### Mean nearest-neighbour distance, density and formation energy of crystals that contain molybdenum

The following table gives calculated values for the mean nearest-neighbour distance, density and formation energy of 9 crystals that contain molybdenum. All values come from MACE-MPA-0 calculations performed in MACE 0.3.16.

| crystal | structure | mean nearest-neighbour distance (Å) | density (g/cm³) | formation energy (eV/atom) |
|---|---|---|---|---|
| NbMoN2 | P6_3/mmc | 2.177 | 8.7 | −0.70 |
| TiAl2Mo3C2 | P3m1 | 2.269 | 6.5 | −0.36 |
| V4MoN5 | R-3m | 2.046 | 6.9 | −0.87 |
| MoSi | P2_13 | 2.445 | 7.1 | −0.40 |
| CrMo2 | P-3m1 | 2.591 | 9.0 | 0.42 |
| MoPb2 | I4/mmm | 3.013 | 12.6 | 0.65 |
| TiMoN2 | Pmm2 | 2.152 | 7.3 | −0.94 |
| CrMoN2 | P-3m1 | 2.087 | 7.9 | −0.43 |
| Ti3MoSi4 | Pm | 2.450 | 5.0 | −0.66 |

As a rule, those crystals whose formation energy is higher also have a mean nearest-neighbour distance that is larger. An exception is TiAl2Mo3C2 compared with Ti3MoSi4. Its formation energy is higher: −0.36 eV/atom versus −0.66 eV/atom. Its mean nearest-neighbour distance is smaller: 2.269 Å versus 2.450 Å.